For 12 crystals that contain iridium, the formation energies given below were calculated with PBEsol using the unnamed plane-wave code. The column for mean atomic mass reflects only the formula of each crystal, not any calculated property.

| crystal | mean atomic mass (u) | formation energy (eV/atom) |
|---|---|---|
| Ti4Ni3IrSi4 (Pm) | 56 | -0.9388 |
| Zr3Hf4IrSi8 (Pm) | 88 | -0.8264 |
| LiAl2Ir (Heusler) | 63 | -0.7143 |
| CoIr3Si4 (Pm) | 93 | -0.6920 |
| NiPd3Ir4Si5Ge3 (Pm) | 94 | -0.5889 |
| Ti3Ir (Pm-3n) | 84 | -0.5854 |
| PdIrGe2 (Pmc2_1) | 111 | -0.4540 |
| Al5Ir (Pmmm) | 55 | -0.2995 |
| Ir3Ru (Imm2) | 169 | 0.0130 |
| NaYCu5Ir5 (Cmm2) | 116 | 0.0234 |
| Co2CuAg2Ir7 (Pm) | 145 | 0.1835 |
| CuAg2Ir9 (Pm) | 167 | 0.1931 |

The formation energy is highest for CuAg2Ir9, with 0.1931 eV/atom, and lowest for Ti4Ni3IrSi4, with -0.9388 eV/atom. The formation energy and the mean atomic mass tend to rise together in this table. Take Al5Ir and Zr3Hf4IrSi8. The formation energy of Al5Ir is higher, -0.2995 eV/atom against -0.8264 eV/atom, but its mean atomic mass, 55 u, is lower than that of Zr3Hf4IrSi8, 88 u. The tendency is also broken by Ti3Ir and CoIr3Si4, since the higher formation energy belongs to Ti3Ir (-0.5854 eV/atom, against -0.6920 eV/atom for CoIr3Si4) while Ti3Ir has the lower mean atomic mass (84 u, against 93 u). Of the entries, 3 contain copper. Their formation energy averages 0.1333 eV/atom, against -0.5651 eV/atom for the others.